Computed surface energy and mean nearest-neighbour distance in films that contain antimony

For 8 films that contain antimony, the surface energy and mean nearest-neighbour distance were calculated with PET-OMat-S, using UPET. The values are collected below.

| crystal | crystal structure | film | surface energy (J/m²) | mean nearest-neighbour distance (Å) |
|---|---|---|---|---|
| InB3Sb2P2(11-20) | R3m | 3.7 Å | 0.5 | 2.08 |
| Ga3Sb2P(010) | Imm2 | 6.3 Å | 0.5 | 2.50 |
| GaInSbAs(11-20) | P3m1 | 8.7 Å | 0.2 | 2.59 |
| Ga2In3Sb4As(11-20) | R3m | 4.5 Å | 0.3 | 2.67 |
| HfZnSb2(11-20) | R3m | 9.0 Å | -0.3 | 2.80 |
| Ge2BiSbTe5(010) | Cm | 12.1 Å | 0.1 | 2.84 |
| Na3Sb(10-10) | P6_3/mmc | 4.6 Å | 0.4 | 2.88 |
| HoSb(110) | rock salt | 4.3 Å | 0.9 | 2.97 |

Sorted by mean nearest-neighbour distance, the crystals show no clear pattern in their surface energies. The largest mean nearest-neighbour distance in the set belongs to HoSb(110) at 2.97 Å, the smallest to InB3Sb2P2(11-20) at 2.08 Å.